### Calculated formation energy, mean nearest-neighbour distance and lattice parameter c for crystals of space group P4/mmm that contain carbon

The table below lists the formation energy, mean nearest-neighbour distance and lattice parameter c of 12 crystals of space group P4/mmm that contain carbon, calculated with LDA in SIESTA.

<table>
<tr><th>crystal</th><th>formation energy (eV/atom)</th><th>mean nearest-neighbour distance (Å)</th><th>c (Å)</th></tr>
<tr><td>ZrHfC2</td><td>-1.0222</td><td>2.304</td><td>4.61</td></tr>
<tr><td>ZrNbC2</td><td>-0.8097</td><td>2.262</td><td>4.52</td></tr>
<tr><td>HfNbC2</td><td>-0.8688</td><td>2.243</td><td>4.49</td></tr>
<tr><td>HfTaC2</td><td>-0.9382</td><td>2.241</td><td>4.48</td></tr>
<tr><td>ZrTiC2</td><td>-0.8792</td><td>2.234</td><td>4.47</td></tr>
<tr><td>ZrVC2</td><td>-0.5465</td><td>2.181</td><td>4.36</td></tr>
<tr><td>NbAlC2</td><td>-0.0886</td><td>2.171</td><td>4.35</td></tr>
<tr><td>TiVC2</td><td>-0.7681</td><td>2.083</td><td>4.17</td></tr>
<tr><td>Mn6AlSnC2</td><td>-0.1469</td><td>2.042</td><td>3.78</td></tr>
<tr><td>Mn6GaSnC2</td><td>-0.1009</td><td>2.042</td><td>3.78</td></tr>
<tr><td>Mn6SiSnC2</td><td>-0.1439</td><td>2.025</td><td>3.74</td></tr>
<tr><td>MgCoNi2C</td><td>-0.1767</td><td>2.010</td><td>3.66</td></tr>
</table>

A higher formation energy mostly goes with a smaller lattice parameter c in this table. An exception: NbAlC2 has a higher formation energy than MgCoNi2C (-0.0886 eV/atom and -0.1767 eV/atom), but the lattice parameter c of NbAlC2, 4.35 Å, is larger than that of MgCoNi2C, 3.66 Å. The tendency fails for ZrNbC2 and HfTaC2 too. Although the formation energy of ZrNbC2, -0.8097 eV/atom, is higher than that of HfTaC2, -0.9382 eV/atom, the lattice parameter c of ZrNbC2, 4.52 Å, is larger than that of HfTaC2, 4.48 Å. The formation energy ranges from -1.0222 eV/atom for ZrHfC2 to -0.0886 eV/atom for NbAlC2. For the 3 entries that contain tin, the formation energy averages -0.1306 eV/atom. For all other entries it averages -0.6776 eV/atom.